## Calculated distance to the site's neighbours and change in volume per atom for point defects in crystals that contain tungsten

This brief collects calculated values of distance to the site's neighbours and change in volume per atom for 13 point defects in crystals that contain tungsten. All calculations were done with MACE-MPA-0 in MACE 0.3.16.

| crystal | crystal structure | defect | mean distance to neighbours (Å) | change in volume (%) |
|---|---|---|---|---|
| WMoN2 | P3m1 | Ti-doped, cell of 32 atoms | 2.189 | 0.1 |
| W3MoO12 | P4 | 4.17% N | 1.792 | 1.4 |
| Co3W | P6_3/mmc | V-doped, cell of 24 atoms | 2.531 | −0.7 |
| WSiGe | Amm2 | 12.5% Sn | 2.754 | 1.6 |
| WO3 | Cmcm | 16.7% F | 2.105 | 3.4 |
| W4Si5Ge3 | Amm2 | Bi-doped, cell of 36 atoms | 2.765 | 2.4 |
| WSiGe2O8 | Immm | 12.5% N | 1.900 | 0.6 |
| WMoSi2Ge2 | Amm2 | 16.7% Hf | 2.735 | 1.1 |
| BaWO4 | I4_1/a | Cs-doped, cell of 24 atoms | 2.987 | 3.3 |
| TiWCN | P3m1 | 25% Zr | 2.272 | 3.4 |
| NbWCN | Pmm2 | 12.5% Bi | 2.409 | 3.3 |
| ReW6 | C2/m | 4.17% V | 2.714 | −0.5 |
| W5Mo3 | C2/m | 16.7% Re | 2.740 | −0.2 |

Knowing the distance to the site's neighbours of a crystal here says little about its change in volume per atom. A similar distance to the site's neighbours does not mean a similar change in volume per atom. For WSiGe with 12.5% Sn and ReW6 with 4.17% V, the distance to the site's neighbours is 2.754 Å and 2.714 Å, while the change in volume per atom is 1.6 % and −0.5 %.